### Net spin moments per atom in crystals of space group Pmc2_1

For this comparison I took 6 crystals of space group Pmc2_1 and calculated their net spin moments per atom with LAK, using VASP. Before these calculations, I had relaxed the crystal structures with PBEsol. The mean atomic mass is not a result of the calculations. I read it off the formula.

```
crystal     mean atomic mass (u)  net moment per atom (μB)
HfVO4                       48.9                     0.167
Mg3CoSi2O8                  22.6                     0.214
Mg3FeSi2O8                  22.4                     0.286
TaVSe5                      89.5                     0.099
VPdPtSi                     95.1                     0.586
TiVO4                       27.1                     0.167
```

The largest net spin moment per atom in the table belongs to VPdPtSi, at 0.586 μB, and the smallest to TaVSe5, at 0.099 μB. There is no obvious pattern connecting the net spin moment per atom with the mean atomic mass in this set. Averaging the net spin moment per atom gives 0.362 μB for the 3 crystals that contain silicon and 0.144 μB for all the others.

Calculations like these cannot tell us whether all of these crystals can actually be made, and some of them exist only on paper.